Calculations with PET-OMAD-S+D3(BJ), performed in UPET, provide the mean nearest-neighbour distance and density of the 17 crystals that contain tellurium shown below. The mean atomic mass is not a calculated result but follows directly from the chemical formula.

```json
[
  {"crystal": "Bi3Te2Se (P3m1)", "mean atomic mass (u)": 160.2, "mean nearest-neighbour distance (Å)": 3.0136, "density (g/cm³)": 8.8},
  {"crystal": "Cd2Hg2Te3S (Pm)", "mean atomic mass (u)": 130.1, "mean nearest-neighbour distance (Å)": 2.6441, "density (g/cm³)": 7.0},
  {"crystal": "CdSnTe2 (P-4m2)", "mean atomic mass (u)": 121.6, "mean nearest-neighbour distance (Å)": 2.8605, "density (g/cm³)": 5.3},
  {"crystal": "W4TeSe7 (P3m1)", "mean atomic mass (u)": 118.0, "mean nearest-neighbour distance (Å)": 2.5284, "density (g/cm³)": 10.1},
  {"crystal": "Cd4Te3Se (Pmm2)", "mean atomic mass (u)": 113.9, "mean nearest-neighbour distance (Å)": 2.6934, "density (g/cm³)": 6.0},
  {"crystal": "SbAsTe2Se (R3m)", "mean atomic mass (u)": 106.2, "mean nearest-neighbour distance (Å)": 2.8551, "density (g/cm³)": 6.8},
  {"crystal": "MoTeSe (Cm)", "mean atomic mass (u)": 100.8, "mean nearest-neighbour distance (Å)": 2.5685, "density (g/cm³)": 8.0},
  {"crystal": "W2Mo2TeSe6S (P3m1)", "mean atomic mass (u)": 99.4, "mean nearest-neighbour distance (Å)": 2.5039, "density (g/cm³)": 8.7},
  {"crystal": "Mg2HgTe2Se (P3m1)", "mean atomic mass (u)": 97.2, "mean nearest-neighbour distance (Å)": 2.6592, "density (g/cm³)": 5.4},
  {"crystal": "Sb2TeSeS (R3m)", "mean atomic mass (u)": 96.4, "mean nearest-neighbour distance (Å)": 2.7910, "density (g/cm³)": 6.3},
  {"crystal": "Cd2TeS (P3m1)", "mean atomic mass (u)": 96.1, "mean nearest-neighbour distance (Å)": 2.5944, "density (g/cm³)": 5.7},
  {"crystal": "Cd3TeSeS (Pmm2)", "mean atomic mass (u)": 96.0, "mean nearest-neighbour distance (Å)": 2.5657, "density (g/cm³)": 5.7},
  {"crystal": "MgZnTe2 (P3m1)", "mean atomic mass (u)": 86.2, "mean nearest-neighbour distance (Å)": 2.6403, "density (g/cm³)": 4.9},
  {"crystal": "Mo4Te3Se2S3 (Pm)", "mean atomic mass (u)": 85.1, "mean nearest-neighbour distance (Å)": 2.4748, "density (g/cm³)": 7.3},
  {"crystal": "Al4Te2SeS (Cm)", "mean atomic mass (u)": 59.3, "mean nearest-neighbour distance (Å)": 2.4422, "density (g/cm³)": 3.9},
  {"crystal": "Mg4TeSe2S (Pmm2)", "mean atomic mass (u)": 51.9, "mean nearest-neighbour distance (Å)": 2.5329, "density (g/cm³)": 3.3},
  {"crystal": "TeO3 (C2/m)", "mean atomic mass (u)": 43.9, "mean nearest-neighbour distance (Å)": 2.0048, "density (g/cm³)": 5.1}
]
```

- Among these crystals, Bi3Te2Se shows the largest mean nearest-neighbour distance (3.0136 Å), while TeO3 shows the smallest (2.0048 Å).
- In most cases, a crystal with a larger mean nearest-neighbour distance than another also has the higher mean atomic mass of the two.
- Compared with W4TeSe7, Sb2TeSeS has a larger mean nearest-neighbour distance (2.7910 Å versus 2.5284 Å) but a lower mean atomic mass (96.4 u versus 118.0 u), contrary to the general pattern.
- The mean atomic mass of W2Mo2TeSe6S is 99.4 u, that of Mg4TeSe2S is 51.9 u, even though their mean nearest-neighbour distance is nearly identical (2.5039 Å and 2.5329 Å).